**Young's modulus and band gap of crystals that contain caesium**

The table below gives Young's modulus and band gap for 19 crystals that contain caesium. All values were obtained from PBEsol calculations carried out in VASP.

\begin{tabular}{lrr}
\hline
crystal & Young's modulus (GPa) & band gap (eV) \\
\hline
CsKSiF6 (F-43m) & 17.63 & 7.1 \\
CsMgF3 (cubic perovskite) & 103.93 & 6.9 \\
Cs2NaInF6 (Fm-3m) & 53.09 & 5.5 \\
CsKSnF6 (P3m1) & 24.21 & 5.4 \\
Cs2ClF (P4/mmm) & 20.58 & 4.7 \\
Cs2CdPbF6 (Fm-3m) & 54.52 & 3.6 \\
CsLiBr2 (P4/mmm) & 18.13 & 3.2 \\
Cs3NaI4 (Pm-3m) & 12.42 & 3.2 \\
Cs2AlCuCl6 (P-3m1) & 18.10 & 2.2 \\
CsNa3S2 (C2/m) & 20.87 & 1.9 \\
CsRbO (half-Heusler) & 17.31 & 1.6 \\
Cs2Pt3S4 (Fmmm) & 25.78 & 1.5 \\
CsPbI3 (cubic perovskite) & 19.50 & 1.2 \\
Cs2AgBiBr6 (Fm-3m) & 25.72 & 1.1 \\
CsYCdN2 (P-4m2) & 43.34 & 0.2 \\
Cs2MoCl6 (Fm-3m) & 14.55 & 0.0 \\
CsSbO3 (cubic perovskite) & 225.43 & 0.0 \\
CsBa3 (Fm-3m) & 6.85 & 0.0 \\
CsScBr3 (cubic perovskite) & 44.47 & 0.0 \\
\hline
\end{tabular}

No systematic connection between the Young's modulus and the band gap is apparent in these results. Of all entries, CsSbO3 shows the highest Young's modulus and CsBa3 the lowest, at 225.43 GPa and 6.85 GPa respectively.